# Comparing density of states near the Fermi level and Fermi velocity across crystals that contain boron

For 13 crystals that contain boron, we worked out the density of states near the Fermi level and Fermi velocity. The method was r2SCAN+rVV10, and the program was VASP 6.6.1. The table shows the values. The crystal structures were relaxed with r2SCAN before these calculations. We did not calculate the mean atomic mass. It comes directly from the formula of each crystal.

\begin{tabular}{lrrrr}
\hline
crystal & structure & DOS within 0.2 eV of the Fermi level (states/eV per atom) & mean Fermi velocity (×10⁵ m/s) & mean atomic mass (u) \\
\hline
MoB & Cmcm & 0.424 & 6.081 & 53 \\
YB2 & I4/mmm & 0.546 & 5.356 & 37 \\
HfTaB2 & P4/mmm & 0.297 & 8.303 & 95 \\
YB2 & P6/mmm & 0.284 & 6.587 & 37 \\
MoB2 & P6/mmm & 0.478 & 6.694 & 39 \\
NiB & Cmcm & 0.269 & 5.084 & 35 \\
TiVB2 & Amm2 & 0.449 & 3.827 & 30 \\
ZrTaB2 & P4/mmm & 0.303 & 8.143 & 73 \\
VWB2 & Amm2 & 0.423 & 4.856 & 64 \\
VMoB2 & Amm2 & 0.439 & 4.627 & 42 \\
VCrB2 & Amm2 & 0.523 & 3.617 & 31 \\
WB & Cmcm & 0.373 & 7.033 & 97 \\
InBSbAs & Pmm2 & 0.429 & 6.624 & 81 \\
\hline
\end{tabular}

In most cases, a higher mean atomic mass goes with a higher Fermi velocity. There may be exceptions. Compare VWB2 with YB2 (P6/mmm). The mean atomic mass is higher for VWB2 (64 u) than for YB2 (P6/mmm) (37 u). But the Fermi velocity of VWB2 (4.856 ×10⁵ m/s) is lower than that of YB2 (P6/mmm) (6.587 ×10⁵ m/s).